**The elastic constant C33, elastic constant C44 and Debye temperature of crystals that contain titanium**

For 8 crystals that contain titanium, the table shows the elastic constant C33, elastic constant C44 and Debye temperature. These were obtained from SevenNet-l3i5 calculations in SevenNet.

```
crystal             C33 (GPa)  C44 (GPa)  elastic Debye temperature (K)
HfTiN2 (P-6m2)            572         92                         542.22
Ti4CrN5 (I4/m)            448         91                         704.39
Ti3InN2 (P6_3/mmc)        329         61                         518.43
Zr4TiO10 (R-3m)           310        128                         578.69
TiMoN (I4_1md)            302         73                         512.26
ZrTiSn2O6 (P4/mmm)        282         59                         493.69
Ti3Co3SiGe2 (P-6)         231         74                         406.40
TiCuSb (P6_3/mmc)         150         44                         264.84
```

Of all crystals in the table, Zr4TiO10 has the highest elastic constant C44, at 128 GPa. The lowest elastic constant C44 belongs to TiCuSb, at 44 GPa. As a tendency, the elastic constant C44 is higher in crystals whose Debye temperature is higher. This does not hold for every pair. Ti3InN2 and Ti3Co3SiGe2 go against this tendency. The Debye temperature of Ti3InN2 is higher, 518.43 K against 406.40 K. Yet its elastic constant C44 is lower, 61 GPa against 74 GPa.